This table holds change in volume per atom and distance to the site's neighbours of 11 point defects in crystals that contain phosphorus. None of it is measured. I calculated everything with GFN1-xTB in tblite 0.8.0.

```
crystal      crystal structure                                                                 defect  change in volume (%)  mean distance to neighbours (Å)
Al2AsP                      Cm  Cd-doped, −3.6% biaxial strain in the (11-20) plane, cell of 36 atoms                  1.50                            2.623
In6AsP5                   P3m1                                             Se-doped, cell of 36 atoms                  1.10                            2.687
In5SbP4                  I-4m2                                                                12.5% S                  0.69                            2.606
BP                 zinc blende                                             Ge-doped, cell of 32 atoms                  1.31                            2.060
Al4Ga2As3P3               P3m1                                             Zn-doped, cell of 48 atoms                  0.23                            2.507
B4PN3                     Pmm2                                              C-doped, cell of 32 atoms                 -4.75                            1.620
InP                   wurtzite                                                               12.5% Sb                  2.59                            2.771
GaInP2                  Pmn2_1   Sn-doped, −2.25% biaxial strain in the (001) plane, cell of 32 atoms                  0.55                            2.555
GaAlP2                      Cm                                             Zn-doped, cell of 24 atoms                  0.41                            2.530
B6P5N                       Cm                                                                  20% S                  0.35                            2.026
Al3As2P                     Cm                                             Mg-doped, cell of 36 atoms                  0.58                            2.500
```

The change in volume per atom ranges from -4.75 % for C-doped B4PN3 to 2.59 % for InP with 12.5% Sb. A larger distance to the site's neighbours tends to go with a larger change in volume per atom, though not in every case. Sn-doped GaInP2 and Ge-doped BP go against this. Sn-doped GaInP2 has the larger distance to the site's neighbours (2.555 Å against 2.060 Å), yet its change in volume per atom is smaller: 0.55 % against 1.31 %. Mean change in volume per atom: -1.03 % for the 3 crystals that contain boron, 0.96 % for the rest.